Below are the densities of states near the Fermi level of 10 crystals of three elements. They were calculated, not measured. The method was WC, and the program was GPAW. Each crystal structure was first relaxed with r2SCAN. The present values were calculated afterwards. The mean atomic mass was taken from the formula. The calculations do not affect it.

| crystal | structure | mean atomic mass (u) | DOS within 0.2 eV of the Fermi level (states/eV per atom) |
|---|---|---|---|
| Au4BrN | I-4m2 | 147.0 | 0.19 |
| ZrHf3N4 | C2/m | 85.3 | 0.31 |
| Au4NF | I-4m2 | 136.8 | 0.35 |
| Pt4SiGe | P-6m2 | 146.8 | 0.42 |
| MnRhAs | P-62m | 77.6 | 0.58 |
| Ta4Ru2N3 | C2/m | 107.6 | 0.60 |
| Ti3PtSi4 | Pm | 56.4 | 0.63 |
| NaCuAs | P6_3/mmc | 53.8 | 0.64 |
| SrCu2As2 | P-3m1 | 72.9 | 0.67 |
| RuBiO3 | R3c | 71.6 | 0.70 |

The table shows a tendency. A higher mean atomic mass usually comes with a lower density of states near the Fermi level. An exception appears with Pt4SiGe and ZrHf3N4. With 146.8 u, Pt4SiGe has the higher mean atomic mass, while ZrHf3N4 has 85.3 u. The density of states near the Fermi level of Pt4SiGe, 0.42 states/eV per atom, is higher than the 0.31 states/eV per atom of ZrHf3N4. The mean atomic mass is almost equal for Au4BrN and Pt4SiGe, at 147.0 u and 146.8 u. The density of states near the Fermi level is not. It is 0.19 states/eV per atom for Au4BrN and 0.42 states/eV per atom for Pt4SiGe.